### Calculated maximum atomic spin moment and Fermi velocity for crystals that contain nickel

The following table covers 6 crystals that contain nickel. It shows their calculated maximum atomic spin moment and Fermi velocity, obtained with LDA in FLEUR.

```
crystal,max. spin moment of an atom (μB),mean Fermi velocity (×10⁵ m/s)
NiCu (CsCl type),0.000,1.916
Fe2CoNi (P4/mmm),1.723,2.114
CoNiSi (half-Heusler),0.556,2.237
FeCoNi2 (C2/m),2.256,2.627
NiPd (R-3m),0.785,2.927
FeNi3 (Cu3Au type),2.714,2.983
```

For most crystals here, the Fermi velocity and the maximum atomic spin moment change in the same direction. A higher Fermi velocity usually comes with a larger maximum atomic spin moment. The tendency does not hold everywhere. Take CoNiSi and Fe2CoNi. The Fermi velocity of CoNiSi is 2.237 ×10⁵ m/s and that of Fe2CoNi is 2.114 ×10⁵ m/s, so CoNiSi has the higher Fermi velocity. Even so, the maximum atomic spin moment of CoNiSi is smaller than that of Fe2CoNi, 0.556 μB compared with 1.723 μB. The highest Fermi velocity in this set belongs to FeNi3, and the lowest Fermi velocity belongs to NiCu. Their values are 2.983 ×10⁵ m/s and 1.916 ×10⁵ m/s.